Calculated Fermi velocity and density of crystals of three elements

For 15 crystals of three elements, the Fermi velocity and density below were calculated with PBE in SIESTA 5.4.2.

| crystal | structure | mean Fermi velocity (×10⁵ m/s) | density (g/cm³) |
|---|---|---|---|
| LuInAu2 | Heusler | 9.0 | 13.64 |
| ZnPtSn2 | P-3m1 | 8.8 | 9.48 |
| NiSiGe | half-Heusler | 7.8 | 5.95 |
| InNi2Ge | Heusler | 5.7 | 8.75 |
| ZrNbMo2 | Heusler | 5.2 | 8.81 |
| TiMoSi2 | Pmm2 | 5.1 | 5.62 |
| TaVC2 | R-3m | 4.8 | 10.41 |
| Al2CoRu | Heusler | 4.4 | 6.98 |
| ZrHfGe2 | P4/mmm | 4.1 | 8.41 |
| TiTaSi2 | R-3m | 4.0 | 7.03 |
| Zn2SeS | R-3m | 3.6 | 5.47 |
| CoCuPt | P3m1 | 3.5 | 13.33 |
| NiIrRu2 | Pmm2 | 3.0 | 14.08 |
| TiWGe | R3m | 2.9 | 10.28 |
| ScNbGa2 | P4/mmm | 2.8 | 6.54 |

Of these, LuInAu2 has the highest Fermi velocity (9.0 ×10⁵ m/s) and ScNbGa2 the lowest Fermi velocity (2.8 ×10⁵ m/s). Here the Fermi velocity does not follow the density in any clear pattern.